# Calculated maximum atomic spin moment and gap between filled and empty levels for point defects in crystals that contain oxygen

The table lists 12 point defects in crystals that contain oxygen with their maximum atomic spin moment and gap between filled and empty levels. Every value comes from my r2SCAN+rVV10 calculations in VASP 6.6.1.

```
crystal,crystal structure,defect,max. spin moment of an atom (μB),gap between filled and empty levels (eV)
MgH2O2,P-3m1,"H vacancy, cell of 44 atoms",0.7,1.405
HfSnO4,I4_1md,12.5% N,0.6,1.322
CrO3,Ama2,"N-doped, cell of 32 atoms",0.6,1.063
PbO,P4/nmm,"In-doped, cell of 32 atoms",0.3,0.885
SrBi2O4,C2/m,"Cd-doped, cell of 28 atoms",0.5,0.809
MoO3,Pnma,12.5% Au,0.8,0.683
PdN2O6,P2_1/c,"Si-doped, cell of 36 atoms",0.5,0.557
Al3GaO6,R3,"Pb-doped, cell of 40 atoms",0.2,0.413
CdH2O2,P-3m1,"H vacancy, cell of 29 atoms",0.6,0.217
LaLuO3,Pnma,8.33% Cl,0.2,0.049
CuSiO3,Pmma,25% Al,0.5,0.000
HgO,P3_221,16.7% Co,2.6,0.000
```

I looked for a trend between maximum atomic spin moment and gap between filled and empty levels, but the values look scattered.